Crystals with the rock-salt structure compared by volume per atom and density

Below are volume per atom and density of 7 crystals with the rock-salt structure, calculated with r2SCAN+D3(BJ) using the unnamed plane-wave code. The mean atomic mass column is taken from the formula, not calculated.

| crystal | mean atomic mass (u) | volume per atom (Å³) | density (g/cm³) |
|---|---|---|---|
| PbTe | 167 | 34.2 | 8.1 |
| SnTe | 123 | 31.6 | 6.5 |
| InSe | 97 | 24.8 | 6.5 |
| KBr | 60 | 35.2 | 2.8 |
| NiO | 37 | 9.1 | 6.8 |
| CrB | 31 | 8.8 | 5.9 |
| CaO | 28 | 13.6 | 3.4 |

The mean atomic mass and the volume per atom tend to move together: higher mean atomic mass, larger volume per atom. One exception is SnTe. Its mean atomic mass is higher than that of KBr (123 u vs 60 u), but its volume per atom is smaller (31.6 Å³ vs 35.2 Å³). KBr tops the table in volume per atom with 35.2 Å³, while CrB sits at the bottom with 8.8 Å³.